### Calculated effective electron mass, density and band gap of crystals that contain oxygen

For 8 crystals that contain oxygen, the effective electron mass, density and band gap were calculated with LDA using VASP, and the results are gathered in the following table. Unlike the other columns, the mean atomic mass is not calculated but simply follows from the formula of each crystal.

```
crystal,electron mass (mₑ),mean atomic mass (u),density (g/cm³),band gap (eV)
BaO (NiAs type),0.512,76.66,6.61,2.35
Ba2YTaO6 (C2/m),0.641,64.05,7.35,3.55
Sr3ZrHf2O9 (Cmmm),0.463,57.00,6.98,3.51
BaCaSn2O6 (Pm),0.211,51.08,6.35,1.34
Sr2MgWO6 (I4/m),1.113,47.94,6.67,3.03
ZrHfSiGeO8 (P-1),0.439,41.54,6.64,1.44
SbPO5 (C2/c),0.666,33.25,4.50,3.01
Na2TeH2O (Pm),0.293,31.93,3.05,1.13
```

Of all the crystals listed, Ba2YTaO6 shows the largest band gap (3.55 eV), while the smallest band gap belongs to Na2TeH2O (1.13 eV). In most cases, a crystal whose band gap is larger than that of another also has the higher density of the two, though some pairs depart from this pattern. An exception can be seen in SbPO5 compared with ZrHfSiGeO8, since SbPO5 has a larger band gap (3.01 eV as opposed to 1.44 eV) but a lower density (4.50 g/cm³ as opposed to 6.64 g/cm³). Although the band gap of Sr2MgWO6 (3.03 eV) is almost identical to that of SbPO5 (3.01 eV), the two differ markedly in density, with 6.67 g/cm³ against 4.50 g/cm³.